For 9 crystals of four elements, formation energy and net spin moment per atom were computed at the PBE level with VASP, as listed below. Mean atomic mass needs no calculation. The formula fixes it.

| crystal | mean atomic mass (u) | formation energy (eV/atom) | net moment per atom (μB) |
|---|---|---|---|
| ZrCr6Al4Ga2 (Immm) | 50.04 | −0.14 | 0.000 |
| TaNbMnNi5 (P2_1/m) | 77.78 | −0.23 | 0.328 |
| Cr4FeCoB4 (P4/m) | 36.60 | −0.41 | 0.241 |
| NiRu3Si2Ge (Pnma) | 70.10 | −0.44 | 0.000 |
| Hf2V2Pd4Si7 (I4/mmm) | 72.08 | −0.50 | 0.040 |
| Sc4FeCo3Rh4 (P2/m) | 68.68 | −0.54 | 0.447 |
| La11CrNi3Ge6 (Cm) | 104.37 | −0.61 | 0.161 |
| Hf2Ti2Ni4Si7 (I4/mmm) | 58.94 | −0.72 | 0.000 |
| Ce2TaPO8 (Cm) | 51.68 | −2.78 | 0.167 |

3 entries contain silicon. Their net spin moment per atom averages 0.013 μB, compared with 0.224 μB for the others. The net spin moment per atom and the mean atomic mass do not follow each other in any clear way here.

The calculations leave open whether all of these crystals can be made. A few exist only on paper.